## Crystals that contain oxygen: volume per atom, net spin moment per atom and formation energy

The table below lists the volume per atom, net spin moment per atom and formation energy of 15 crystals that contain oxygen, calculated with HSE06 in the unnamed code.

| crystal | structure | volume per atom (Å³) | net moment per atom (μB) | formation energy (eV/atom) |
|---|---|---|---|---|
| Gd3GaO6 | Cm | 15.5 | 2.100 | -2.9875 |
| Ba2TaFeO6 | Fm-3m | 13.3 | 0.500 | -2.7956 |
| Al2NiCu3O6 | C2/m | 10.3 | 0.083 | -1.7858 |
| MnCuO2 | I4_122 | 11.7 | 1.000 | -1.1307 |
| BaCaRuBO6 | F-43m | 10.4 | 0.300 | -1.6372 |
| Ba2RuBO6 | Fm-3m | 11.2 | 0.300 | -1.5727 |
| Ba2Fe2H2Se2O | I4/mmm | 19.1 | 0.889 | -1.2382 |
| Nb2Cu3O8 | P-1 | 11.6 | 0.231 | -1.8103 |
| Ba2TlRuO6 | Fm-3m | 14.3 | 0.300 | -1.7113 |
| GdY3Sc4O12 | Pm | 12.3 | 0.350 | -3.7069 |
| NiCuO2 | R-3m | 10.6 | 0.250 | -0.8585 |
| NiAuO2 | R-3m | 11.5 | 0.260 | -0.6786 |
| Ir3WO8 | Immm | 10.8 | 0.084 | -1.1195 |
| TiVO4 | Pnc2 | 9.8 | 0.167 | -2.8576 |
| Mg2VO3 | C2/m | 9.5 | 0.000 | -2.7010 |

Ba2Fe2H2Se2O came out with the largest volume per atom, 19.1 Å³. At the other end, Mg2VO3 gave 9.5 Å³. Crystals with a larger net spin moment per atom generally had a larger volume per atom as well. Against the tendency, BaCaRuBO6 shows a larger net spin moment per atom than Nb2Cu3O8 (0.300 μB vs. 0.231 μB), while its volume per atom is smaller (10.4 Å³ vs. 11.6 Å³). The tendency also failed for MnCuO2 compared with Ba2TlRuO6. The net spin moment per atom was larger for MnCuO2, at 1.000 μB against 0.300 μB for Ba2TlRuO6, and yet the volume per atom of MnCuO2, at 11.7 Å³, was smaller than the 14.3 Å³ of Ba2TlRuO6. Averaged over the 5 crystals that contain barium, the volume per atom was 13.7 Å³. For the rest it was 11.4 Å³.